Calculations with PBE in VASP provided the ionisation energy, electron affinity and minimum direct gap of the 11 films that contain silicon in the table. The calculations used crystal structures that had been relaxed with PBEsol.

| crystal | crystal structure | film | ionisation energy (eV) | electron affinity (eV) | minimum direct gap (eV) |
|---|---|---|---|---|---|
| ZrSiO4(001) | I4_1/a | 7.8 Å | 7.405 | 3.184 | 4.290 |
| Sc2Si2O7(110) | C2/m | 15.2 Å | 7.201 | 3.079 | 4.211 |
| HfSiO4(110) | I4_1/amd | 4.7 Å | 7.831 | 3.795 | 4.036 |
| Si2N2O(010) | – | 8 Å, N at the surface | 6.539 | 3.499 | 3.136 |
| Al2SiGeO7(010) | Cm | 7.8 Å | 7.376 | 4.472 | 2.979 |
| SrSiN2(010) | P2_1/c | 7.3 Å | 3.529 | 1.673 | 1.946 |
| SiO2(110) | C222_1 | 13.1 Å | 6.458 | 4.724 | 1.734 |
| Si3Sn(11-20) | R3m | 6.0 Å, H-capped | 4.814 | 3.356 | 1.458 |
| Si5Sn(100) | I-4m2 | 7.9 Å, H-capped | 4.491 | 3.653 | 0.838 |
| Mg2Si2SeO5(100) | – | 12 Å, Se at the surface | 3.936 | 3.144 | 0.792 |
| Si2GeC(100) | Pmn2_1 | 10.1 Å | 4.847 | 4.552 | 0.713 |

Crystals with a larger minimum direct gap tend to have a higher ionisation energy, although not without exception. Compared with Si2GeC(100), SrSiN2(010) has a larger minimum direct gap (1.946 eV against 0.713 eV) and nevertheless a lower ionisation energy (3.529 eV against 4.847 eV). For the 7 crystals that contain oxygen, the mean ionisation energy is 6.678 eV. For the remaining crystals it is 4.420 eV.